The elastic constant C11, formation energy and lattice parameter c of 6 crystals of space group R-3c were calculated with SevenNet 0.13.0 at the SevenNet-0+D3(BJ) level and are collected in the table. Note on the columns: the mean atomic mass is taken from the formula, not calculated.

```
crystal  C11 (GPa)  formation energy (eV/atom)    c (Å)  mean atomic mass (u)
LuScO3      259.29                       −3.50  14.2178                  53.6
TaCuO3      333.02                       −2.03  14.2447                  58.5
NbCuO3      319.61                       −1.83  14.2904                  40.9
LiBiO3      183.90                       −1.30  14.4324                  52.8
CdCS3        87.24                       −0.10  19.4005                  44.1
CdSe3C       62.95                        0.19  20.7105                  72.3
```

On the whole, the elastic constant C11 is lower where the formation energy is higher. Not every pair fits. TaCuO3 has a formation energy of −2.03 eV/atom and LuScO3 one of −3.50 eV/atom, yet the elastic constant C11 of TaCuO3 (333.02 GPa) is higher than that of LuScO3 (259.29 GPa). At the top end, TaCuO3 reaches an elastic constant C11 of 333.02 GPa, and at the bottom end CdSe3C has 62.95 GPa.